The electron affinity, minimum direct gap and mean nearest-neighbour distance shown for the following 11 films that contain oxygen were obtained by calculation, with LDA as the method and the unnamed code as the code.

| crystal | crystal structure | film | electron affinity (eV) | minimum direct gap (eV) | mean nearest-neighbour distance (Å) |
|---|---|---|---|---|---|
| CdO(10-10) | – | 12 Å, Cd at the surface | 5.72 | 0.191 | 2.11 |
| Ag2O(111) | Pn-3m | 10.7 Å | 4.83 | 0.441 | 2.01 |
| Ga2O3(001) | C2/m | 16.8 Å | 5.80 | 1.293 | 1.83 |
| ScInCdO4(11-20) | R3m | 3.4 Å | 4.28 | 2.038 | 2.02 |
| GeO2(0001) | P3_121 | 5.6 Å | 6.13 | 2.212 | 1.69 |
| BaBiClO2(100) | Cmcm | 5.8 Å | 3.96 | 2.498 | 2.39 |
| TiO2(001) | C2/m | 12.4 Å | 4.65 | 2.893 | 1.84 |
| CaMoO4(001) | I4_1/a | 13.8 Å | 4.33 | 3.301 | 1.86 |
| LaYO3(001) | C2/m | 17.2 Å | 1.75 | 3.655 | 2.25 |
| Sr2ZrTiO6(100) | I4/m | 5.6 Å | 2.08 | 3.661 | 1.99 |
| LuTaO4(010) | Pc | 10.1 Å | 3.94 | 3.717 | 1.96 |

Crystals with a larger minimum direct gap tend to have a smaller electron affinity. Compare GeO2(0001) with Ag2O(111): the minimum direct gap is 2.212 eV for GeO2(0001) and 0.441 eV for Ag2O(111), so GeO2(0001) has the larger minimum direct gap. Its electron affinity, however, is larger, 6.13 eV against 4.83 eV.

The largest minimum direct gap in the table belongs to LuTaO4(010), at 3.717 eV, and the smallest to CdO(10-10), at 0.191 eV. The minimum direct gap of Sr2ZrTiO6(100), 3.661 eV, is close to the 3.717 eV of LuTaO4(010). Their values of the electron affinity are well apart, 2.08 eV and 3.94 eV.